### Table of density and volume per atom for crystals that contain selenium

I calculated the density and volume per atom of 14 crystals that contain selenium with PBE in VASP, and the table below lists the results. The mean atomic mass is not a result of the calculations. It follows directly from the formula.

\begin{tabular}{lrrr}
\hline
crystal & mean atomic mass (u) & density (g/cm³) & volume per atom (Å³) \\
\hline
Ru2Se (P6/mmm) & 93.7 & 9.898 & 15.72 \\
Pt2SeS (P6/mmm) & 125.3 & 9.198 & 22.62 \\
Pb3Te2Se (I4/mmm) & 159.3 & 7.846 & 33.71 \\
SnPb5Se6 (Pm) & 135.7 & 7.573 & 29.76 \\
CaPtSe2 (P6\_3mc) & 98.3 & 7.234 & 22.56 \\
GaBiTe2Se (P4/mmm) & 122.6 & 5.997 & 33.94 \\
Zn4Se3S (P-43m) & 66.3 & 4.844 & 22.73 \\
Zn3Se2S (P3m1) & 64.4 & 4.756 & 22.47 \\
Be2CdSe3 (P-3m1) & 61.2 & 4.751 & 21.40 \\
Zn2Be3Se5 (I-4m2) & 55.3 & 4.637 & 19.79 \\
MgSe (WC type) & 51.6 & 3.930 & 21.82 \\
Si5Se (F-43m) & 36.6 & 3.700 & 16.41 \\
Mg5Se2 (C2/m) & 39.9 & 2.745 & 24.15 \\
Mg2SeS4 (R-3m) & 36.5 & 2.466 & 24.61 \\
\hline
\end{tabular}

Where the mean atomic mass is higher, the density tends to be higher too, with some exceptions. SnPb5Se6 does not fit this: its mean atomic mass is higher than that of Ru2Se (135.7 u against 93.7 u), yet its density is lower (7.573 g/cm³ against 9.898 g/cm³). The lower density of SnPb5Se6 compared with Ru2Se is explained by the room its atoms take up, 29.76 Å³ per atom against 15.72 Å³. That more than makes up for their greater mass. For the 3 entries that contain magnesium, the mean density comes to 3.047 g/cm³, compared with 6.403 g/cm³ for all others.